### Minimum direct gap and electron affinity across films with (110) faces

This covers 11 films with (110) faces. For each one the table gives minimum direct gap and electron affinity, calculated with rSCAN in GPAW. The structures were relaxed with PBEsol before these calculations.

\begin{tabular}{lrrrr}
\hline
crystal & crystal structure & film & minimum direct gap (eV) & electron affinity (eV) \\
\hline
ZnSnAs2(110) & I-42d & 4.1 Å & 1.4 & 4.283 \\
AlP(110) & zinc blende & 5.8 Å & 0.8 & 5.257 \\
SiGe(110) & zinc blende & 3.9 Å, H-capped & 2.4 & 2.771 \\
Na2Te(110) & antifluorite & 10.2 Å & 2.6 & 2.374 \\
GeS2(110) & I-42d & 9.8 Å & 2.3 & 4.699 \\
CdTe(110) & zinc blende & 11.4 Å & 1.7 & 3.822 \\
LiCl(110) & rock salt & 9.0 Å & 5.7 & 1.271 \\
Ge(110) & diamond & 8.0 Å, H-capped & 1.5 & 3.436 \\
GaP(110) & zinc blende & 11.6 Å & 2.1 & 4.289 \\
LiH(110) & rock salt & 9.8 Å & 3.4 & 1.085 \\
GaCuSe2(110) & I-42d & 7.9 Å & 1.4 & 3.986 \\
\hline
\end{tabular}

If you sort by minimum direct gap, the electron affinity mostly drops as you go. A larger minimum direct gap tends to mean a smaller electron affinity. GeS2(110) and Ge(110) go against this. GeS2(110) has the larger minimum direct gap of the two (2.3 eV against 1.5 eV), but its electron affinity is larger: 4.699 eV against 3.436 eV. The minimum direct gap ranges from 0.8 eV for AlP(110) to 5.7 eV for LiCl(110).